## Films with (0001) faces: calculated surface energy and mean nearest-neighbour distance

The surface energy and mean nearest-neighbour distance of 11 films with (0001) faces are tabulated below. I obtained them from calculations with rigid-ion Morse, carried out in LAMMPS.

| crystal | crystal structure | film | surface energy (J/m²) | mean nearest-neighbour distance (Å) |
|---|---|---|---|---|
| Al2O3(0001) | R-3c | 17.5 Å | 2.734 | 1.78 |
| SiO2(0001) | P3_121 | 5.5 Å | 2.652 | 1.51 |
| TiNiO3(0001) | R-3 | 9.2 Å | 1.715 | 1.84 |
| MgSiO3(0001) | R-3 | 4.6 Å | 1.455 | 1.84 |
| MgGeO3(0001) | R-3 | 18.3 Å | 1.222 | 1.88 |
| CaSnO3(0001) | R-3 | 15.2 Å | 1.002 | 2.08 |
| TiZnO3(0001) | R-3 | 14.1 Å | 0.976 | 1.92 |
| MgO(0001) | P6_3/mmc | 12.7 Å | 0.879 | 2.02 |
| ZnSnO3(0001) | R-3 | 18.7 Å | 0.868 | 2.00 |
| Li2MnO2(0001) | P-3m1 | 15.7 Å | 0.692 | 2.03 |
| Ti3Zn2O8(0001) | R-3m | 14.1 Å | 0.690 | 1.95 |

The data show an inverse link between surface energy and mean nearest-neighbour distance, although some crystals may not follow it. An example against the trend: CaSnO3(0001) has a higher surface energy than Ti3Zn2O8(0001), 1.002 J/m² compared with 0.690 J/m², and still a larger mean nearest-neighbour distance, 2.08 Å compared with 1.95 Å.